## Calculated Poisson's ratio and volume per atom of crystals that contain vanadium

Runs with PET-OMat-S in UPET give the Poisson's ratio and volume per atom of 15 crystals that contain vanadium shown below. Some of these crystals exist only on paper. Whether each can be made lies outside what these calculations show.

```
crystal        structure  Poisson's ratio  volume per atom (Å³)
TaNbV2Se8            P-1           0.1564                21.388
Nb3V3Ru2             R3m           0.3459                15.297
NbVWSi6             I4mm           0.2111                13.794
VIrSi       half-Heusler           0.3183                15.845
VPt8              I4/mmm           0.3648                15.257
Ti3V2C2N3            R3m           0.2573                 9.450
NbVN2               Pmm2           0.2198                 9.918
Ta3VP4              Pmm2           0.2391                15.339
Nb2VRe              P2/m           0.3648                16.161
V7WN8              P-3m1           0.2059                 8.948
NbVZnCdO7             P1           0.3448                14.813
VFe            CsCl type           0.3788                11.915
ZrHf2V2O10           R3m           0.2930                10.321
VAlMo               I4mm           0.3215                14.950
VMoH                  Cm           0.3589                10.587
```

The Poisson's ratio is highest for VFe, at 0.3788, and lowest for TaNbV2Se8, at 0.1564. No clear trend links Poisson's ratio to volume per atom in this table. The crystals Nb2VRe and VMoH have nearly the same Poisson's ratio, 0.3648 and 0.3589, but clearly different volumes per atom, 16.161 Å³ and 10.587 Å³.